## Degree of spin polarisation near the Fermi level and formation energy of crystals of four elements

10 crystals of four elements were calculated with rev-vdW-DF2 in VASP. The table gives their degree of spin polarisation near the Fermi level and formation energy. Unlike the other columns, mean atomic mass follows directly from the formula.

| crystal | structure | degree of spin polarisation (%) | formation energy (eV/atom) | mean atomic mass (u) |
|---|---|---|---|---|
| LiAuMoCl6 | R3 | 100.0 | -0.997 | 56.95 |
| MoSiSnO6 | R3 | 100.0 | -2.016 | 37.64 |
| CrBiS2Br2 | Pmm2 | 100.0 | -0.696 | 80.82 |
| VCuP2S6 | C2 | 98.5 | -0.476 | 36.88 |
| Ba2CdOsO6 | Fm-3m | 93.8 | -2.037 | 67.33 |
| Cr2BiIBr2 | Pmm2 | 83.2 | -0.357 | 99.95 |
| VWTe2Se2 | P3m1 | 39.9 | -0.387 | 107.99 |
| CoIrBi2O6 | P4mm | 37.0 | -0.975 | 76.51 |
| MgFeSn2H6 | Amm2 | 25.7 | 0.282 | 32.36 |
| Mn2As3P2Cl3 | P31m | 7.0 | -0.321 | 50.29 |

Crystals with a higher formation energy mostly have a lower degree of spin polarisation near the Fermi level. Counterexample: CrBiS2Br2, formation energy -0.696 eV/atom, degree of spin polarisation near the Fermi level 100.0 %, against Ba2CdOsO6, formation energy -2.037 eV/atom, degree of spin polarisation near the Fermi level 93.8 %. The formation energy is higher for CrBiS2Br2, the degree of spin polarisation near the Fermi level higher.